## Films with (100) faces that contain germanium and their band gap and ionisation energy

For 8 films with (100) faces that contain germanium we ran PBE calculations in GPAW 26.7.0. The table shows the resulting band gap and ionisation energy.

```
crystal               crystal structure                     film  band gap (eV)  ionisation energy (eV)
MgGeO3(100)                        C2/m                   11.6 Å            1.6                     6.9
Si3Ge(100)                       Pmn2_1          3.9 Å, H-capped            2.8                     5.6
GeSe2(100)                         Fdd2                    9.8 Å            1.2                     5.5
Sr3Cd3Ge3Te8Se4(100)                  –  13 Å, Se at the surface            0.7                     5.4
SiGe5(100)                        I-4m2          6.1 Å, H-capped            1.3                     4.7
SiGe2(100)                         C2/m          6.0 Å, H-capped            1.5                     4.6
Si2Ge(100)                         C2/m         17.7 Å, H-capped            0.8                     4.5
SiGe(100)                          Pnma         19.6 Å, H-capped            0.4                     4.3
```

If you compare pairs of crystals, the one with the larger band gap mostly also has the higher ionisation energy. Compare SiGe2(100) with GeSe2(100): SiGe2(100) has a larger band gap (1.5 eV versus 1.2 eV), and still its ionisation energy of 4.6 eV is lower than the 5.5 eV of GeSe2(100). Among these crystals, Si3Ge(100) has the largest band gap (2.8 eV) and SiGe(100) the smallest (0.4 eV).